We calculate the band gap, mean nearest-neighbour distance and formation energy of 7 crystals that contain silver with PBE+D3, using VASP, and collect the results below.

```
crystal     structure  band gap (eV)  mean nearest-neighbour distance (Å)  formation energy (eV/atom)
Li2AgSn2     I4_1/amd           0.00                                2.739                       −0.32
Ca4Li2CdAg       R-3m           0.00                                3.260                       −0.24
Na2InAgO2        I4mm           0.16                                2.140                       −0.89
KNa2AgO2         I4mm           1.80                                2.223                       −1.06
Zn2AgAu       Heusler           0.00                                2.734                       −0.24
AgInTe2           R3m           0.00                                2.763                       −0.21
LaAg        CsCl type           0.00                                3.287                       −0.31
```

- The mean nearest-neighbour distance ranges from 2.140 Å for Na2InAgO2 up to 3.287 Å for LaAg.
- A larger mean nearest-neighbour distance usually goes with a smaller band gap in this set.
- One exception is KNa2AgO2 compared with Na2InAgO2. Its mean nearest-neighbour distance is larger (2.223 Å against 2.140 Å), while its band gap is larger (1.80 eV against 0.16 eV).

Calculations like these leave open whether every listed crystal can be made, and some exist only on paper.